Computed ionisation energy, band gap and electron affinity for films with (100) faces

The table below lists the ionisation energy, band gap and electron affinity of 12 films with (100) faces. All values were calculated with PBEsol in GPAW. The crystal structures had been relaxed beforehand with PBE.

```
crystal,crystal structure,film,ionisation energy (eV),band gap (eV),electron affinity (eV)
Tl2Ag2AsCl(100),Pmn2_1,9.2 Å,4.4,0.53,3.825
GaAlN2(100),Pmn2_1,9.5 Å,5.9,2.33,3.591
MgZnF4(100),Cmmm,10.1 Å,8.8,4.04,4.716
ZrO2(100),P4_2/nmc,3.6 Å,6.3,3.55,2.767
AlGaO3(100),C2/m,17.7 Å,6.9,2.95,3.944
GaInN2(100),Pmn2_1,5.1 Å,5.4,0.54,4.825
HfTiO4(100),P-42_1m,9.5 Å,7.6,2.83,4.759
GaIn4As5(100),Imm2,6.5 Å,4.9,0.52,4.396
TiSnPb2O6(100),I4/m,5.7 Å,4.4,2.27,2.182
MgTaNbO6(100),P4_2nm,7.2 Å,8.0,2.55,5.435
SnSiO4(100),P2_1,9.3 Å,8.1,2.46,5.686
TiSnO4(100),Cmmm,10.0 Å,7.5,0.82,6.730
```

The band gap was largest for MgZnF4(100), at 4.04 eV, and smallest for GaIn4As5(100), at 0.52 eV. In most cases, a higher ionisation energy was accompanied by a larger band gap. This did not hold for SnSiO4(100) and ZrO2(100). The ionisation energy of SnSiO4(100), 8.1 eV, exceeded that of ZrO2(100), 6.3 eV, but the band gap of SnSiO4(100) was smaller, at 2.46 eV against 3.55 eV.